For this entry we calculated the Poisson's ratio, volume per atom and transverse speed of sound of 11 crystals of space group P3m1, using PET-OMat-S as implemented in UPET 0.3.1.

| crystal | Poisson's ratio | volume per atom (Å³) | transverse speed of sound (km/s) |
|---|---|---|---|
| GaInAsN | 0.3059 | 19.5 | 2.47 |
| Zn6TeSe4S | 0.2880 | 24.0 | 2.31 |
| AlCoPt | 0.3126 | 13.6 | 2.47 |
| NiCu2Ir | 0.3229 | 12.5 | 2.48 |
| TiNbCrN3 | 0.2858 | 9.8 | 4.30 |
| AgRhRu2 | 0.2965 | 14.8 | 2.83 |
| AlCoIr2 | 0.2593 | 13.5 | 2.98 |
| Ti2CoCuSn2 | 0.3191 | 17.1 | 2.42 |
| CoNi4Cu2Pt | 0.3287 | 11.9 | 2.61 |
| Al3GaB2N6 | 0.2973 | 9.3 | 5.16 |
| Mg4Se3S | 0.3498 | 25.9 | 2.32 |

No crystal in the table has a transverse speed of sound above that of Al3GaB2N6 (5.16 km/s) or below that of Zn6TeSe4S (2.31 km/s). Where the volume per atom is larger, the transverse speed of sound is usually lower.

An exception to watch for is AgRhRu2. Its volume per atom of 14.8 Å³ is above the 12.5 Å³ of NiCu2Ir, and still its transverse speed of sound (2.83 km/s) is higher than that of NiCu2Ir (2.48 km/s). For the 3 entries that contain nitrogen, the mean transverse speed of sound comes to 3.98 km/s. For all other entries it is 2.55 km/s.